**Fluorine vacancies, calculated maximum shift of a host atom and gap between filled and empty levels**

For 15 fluorine vacancies, VASP calculations at the PBE level give the maximum shift of a host atom and gap between filled and empty levels shown below.

| crystal | crystal structure | defect | max. shift of a host atom (Å) | gap between filled and empty levels (eV) |
|---|---|---|---|---|
| Rb2CaMgF6 | Fm-3m | F vacancy, cell of 29 atoms | 0.04 | 0.337 |
| LiHF2 | R-3m | F vacancy, −2% biaxial strain in the (0001) plane, cell of 31 atoms | 0.52 | 2.504 |
| MgF2 | rutile | F vacancy, +1.5% biaxial strain in the (001) plane, cell of 23 atoms | 0.04 | 0.475 |
| MgHgF4 | Cmmm | F vacancy (2-fold site), −0.8% biaxial strain in the (100) plane, cell of 23 atoms | 0.87 | 0.000 |
| Na2LiF3 | P-3m1 | F vacancy (next to 3 Li and 3 Na), cell of 23 atoms | 0.15 | 0.000 |
| BaZnPF | P4/nmm | F vacancy, cell of 31 atoms | 0.20 | 0.000 |
| LuF3 | P-3c1 | F vacancy (next to 6 F and 3 Lu), cell of 23 atoms | 0.52 | 0.601 |
| MnF2 | P4_2/mnm | F vacancy, cell of 23 atoms | 0.12 | 0.249 |
| KH3F4 | R-3c | F vacancy (next to 1 H), cell of 31 atoms | 0.77 | 4.519 |
| InF3 | R-3c | F vacancy, cell of 31 atoms | 0.13 | 0.000 |
| VF2 | P4_2/mnm | F vacancy, cell of 23 atoms | 0.11 | 0.000 |
| Na3ZrF8 | Cmcm | F vacancy (next to 1 Na and 1 Zr), cell of 23 atoms | 0.78 | 0.112 |
| MgNiF4 | Cmmm | F vacancy (next to 1 Mg and 2 Ni), cell of 23 atoms | 0.19 | 0.450 |
| BaZnAsF | P4/nmm | F vacancy, cell of 31 atoms | 0.21 | 0.000 |
| PbClF | P4/nmm | F vacancy, cell of 23 atoms | 0.17 | 0.256 |

Here gap between filled and empty levels says little about maximum shift of a host atom.